Minimum direct gap and formation energy of crystals of space group P-3m1

Listed below are 19 crystals of space group P-3m1 with their minimum direct gap and formation energy, as computed with SCAN in VASP.

```
crystal,minimum direct gap (eV),formation energy (eV/atom)
SiGe,1.0,0.033
CsAu3Te2,2.3,-0.492
CsAu3Se2,2.4,-0.558
CsAu3S2,2.4,-0.615
Ag2PtF6,2.5,-1.433
LaAl2BiO6,2.8,-2.744
Sr2CaTe3,2.9,-1.917
Na2PtF6,3.0,-2.262
BaHfSb2O8,3.1,-2.268
K2PtF6,3.2,-2.412
Sr2CaSe3,3.3,-2.313
Cs2PtF6,3.4,-2.434
Sr2CaS3,3.4,-2.461
BaHfN2O8,3.7,-1.444
CsMo2BiO8,3.9,-2.044
Sr2CaO3,4.0,-3.103
LaScAl2O6,4.2,-3.467
LuYAl2O6,4.6,-3.621
BaHfP2O8,5.2,-3.197
```

- In general, the formation energy is lower where the minimum direct gap is larger.
- BaHfN2O8 and LaAl2BiO6 are one exception. BaHfN2O8 has the larger minimum direct gap of the two, 3.7 eV compared with 2.8 eV, while its formation energy, -1.444 eV/atom, is higher than that of LaAl2BiO6, -2.744 eV/atom.
- The formation energy ranges from -3.621 eV/atom for LuYAl2O6 to 0.033 eV/atom for SiGe.
- For the 3 crystals that contain gold, the formation energy averages -0.555 eV/atom. The remaining crystals average -2.318 eV/atom.

It cannot be inferred from these calculations that all of the crystals are obtainable in practice, and some have so far been proposed only theoretically.